Crystals that contain scandium: band gaps

Quantum ESPRESSO 7.5 was used to calculate the band gaps of 7 crystals that contain scandium with PBE+U, and the results were entered in the table. Before these calculations, all structures had been relaxed using PBEsol. The mean atomic mass came from the formula alone and needed no calculation.

<table>
<tr><th>crystal</th><th>structure</th><th>mean atomic mass (u)</th><th>band gap (eV)</th></tr>
<tr><td>Sc2FeBiO6</td><td>Cm</td><td>45.1</td><td>2.260</td></tr>
<tr><td>ScInCu2O4</td><td>C2/m</td><td>43.9</td><td>1.532</td></tr>
<tr><td>ScGaCu2O4</td><td>P-3m1</td><td>38.2</td><td>1.522</td></tr>
<tr><td>BaSc2TiO6</td><td>Imm2</td><td>37.1</td><td>3.012</td></tr>
<tr><td>SrSc2TiO6</td><td>Imm2</td><td>32.1</td><td>3.052</td></tr>
<tr><td>ScZnAlO4</td><td>R3m</td><td>28.8</td><td>3.591</td></tr>
<tr><td>CaSc2TiO6</td><td>Imm2</td><td>27.4</td><td>3.116</td></tr>
</table>

Crystals with a larger band gap tended to have a lower mean atomic mass. An exception was Sc2FeBiO6: its band gap of 2.260 eV was larger than the 1.522 eV of ScGaCu2O4, yet its mean atomic mass, 45.1 u, was higher than that of ScGaCu2O4, 38.2 u. The band gap decreased at every step along CaSc2TiO6 3.116 eV, SrSc2TiO6 3.052 eV, BaSc2TiO6 3.012 eV, in which only one element changed, moving down its group. The band gap ranged from 1.522 eV for ScGaCu2O4 to 3.591 eV for ScZnAlO4.